**Computed band gap, birefringence, density and minimum optical phonon frequency of crystals of space group P-42m**

For 10 crystals of space group P-42m, the band gap, birefringence, density and minimum optical phonon frequency were calculated with PBEsol in Quantum ESPRESSO. The results are given below.

```
crystal     band gap (eV)  birefringence, extraordinary less ordinary index  density (g/cm³)  min. optical phonon at Γ (cm⁻¹)
AlGa2BN4              2.9                                            0.0312             5.05                              199
Zr3HfO8               4.1                                           -0.1205             7.27                               99
ZrHf3O8               4.4                                           -0.1020             9.54                               84
ScAlGa2N4             2.5                                           -0.0219             4.69                              182
ZrHf2TiO8             3.4                                            0.0000             8.11                               99
LiTaCu2S4             1.9                                           -0.4536             4.18                               89
LiTaCu2Se4            1.5                                           -0.4320             5.47                               71
ScAl2GaN4             3.0                                            0.0167             4.02                              206
ScAl2InN4             2.3                                            0.0589             4.49                              168
YAl2GaN4              1.8                                            0.0343             4.50                              169
```

At 0.0589, the birefringence of ScAl2InN4 is the highest in the set. The birefringence of LiTaCu2S4, -0.4536, is the lowest. In general, a higher birefringence goes with a higher minimum optical phonon frequency in this table. Compare ScAl2InN4 and ScAl2GaN4: the birefringence is 0.0589 for ScAl2InN4 and 0.0167 for ScAl2GaN4, so ScAl2InN4 has the higher birefringence. Its minimum optical phonon frequency is nevertheless lower, at 168 cm⁻¹ against 206 cm⁻¹.